**Density and mean nearest-neighbour distance in a set of crystals that contain copper**

To get a feel for how such data can be read, we start from a table of 12 crystals that contain copper. Their density and mean nearest-neighbour distance were calculated with PBEsol in VASP 6.6.1. The mean atomic mass is listed only for comparison, since it can be found from the formula without any calculation.

```json
[
  {"crystal": "Ni4Cu5Sn3", "structure": "P3m1", "mean atomic mass (u)": 75.7, "density (g/cm³)": 9.57, "mean nearest-neighbour distance (Å)": 2.55},
  {"crystal": "InCuSn2", "structure": "P-6m2", "mean atomic mass (u)": 103.9, "density (g/cm³)": 7.46, "mean nearest-neighbour distance (Å)": 2.74},
  {"crystal": "ZnCuSn4O10", "structure": "Amm2", "mean atomic mass (u)": 47.7, "density (g/cm³)": 6.02, "mean nearest-neighbour distance (Å)": 2.01},
  {"crystal": "Al3NiCu8", "structure": "I-4m2", "mean atomic mass (u)": 54.0, "density (g/cm³)": 7.56, "mean nearest-neighbour distance (Å)": 2.54},
  {"crystal": "Al3Cu4Ru3", "structure": "Pm", "mean atomic mass (u)": 63.8, "density (g/cm³)": 8.30, "mean nearest-neighbour distance (Å)": 2.50},
  {"crystal": "BaCuSnS4", "structure": "I4mm", "mean atomic mass (u)": 64.0, "density (g/cm³)": 4.60, "mean nearest-neighbour distance (Å)": 2.58},
  {"crystal": "CuAgBr2", "structure": "R3m", "mean atomic mass (u)": 82.8, "density (g/cm³)": 5.52, "mean nearest-neighbour distance (Å)": 2.47},
  {"crystal": "Cu3Ag9Sn4", "structure": "Pm", "mean atomic mass (u)": 102.3, "density (g/cm³)": 9.91, "mean nearest-neighbour distance (Å)": 2.80},
  {"crystal": "CdCu2GeTe4", "structure": "I-4", "mean atomic mass (u)": 102.8, "density (g/cm³)": 6.08, "mean nearest-neighbour distance (Å)": 2.58},
  {"crystal": "NiCuRu2", "structure": "R-3m", "mean atomic mass (u)": 81.1, "density (g/cm³)": 10.93, "mean nearest-neighbour distance (Å)": 2.55},
  {"crystal": "ScTlCu2O4", "structure": "P-3m1", "mean atomic mass (u)": 55.1, "density (g/cm³)": 6.62, "mean nearest-neighbour distance (Å)": 1.91},
  {"crystal": "AlCu4Ag3", "structure": "Pmm2", "mean atomic mass (u)": 75.6, "density (g/cm³)": 9.10, "mean nearest-neighbour distance (Å)": 2.63}
]
```

There is a clear trend between the mean nearest-neighbour distance and the mean atomic mass. On the whole, the crystals with a larger mean nearest-neighbour distance also show a higher mean atomic mass. The comparison of BaCuSnS4 with CuAgBr2 goes against the trend. Although BaCuSnS4 has the larger mean nearest-neighbour distance of the two, 2.58 Å rather than 2.47 Å, its mean atomic mass is lower: 64.0 u against 82.8 u. Reading down the column, we find that the mean nearest-neighbour distance is largest for Cu3Ag9Sn4, at 2.80 Å, and smallest for ScTlCu2O4, at 1.91 Å. Ni4Cu5Sn3 and CdCu2GeTe4 are close in mean nearest-neighbour distance, at 2.55 Å and 2.58 Å, but they differ clearly in mean atomic mass, which is 75.7 u for Ni4Cu5Sn3 and 102.8 u for CdCu2GeTe4.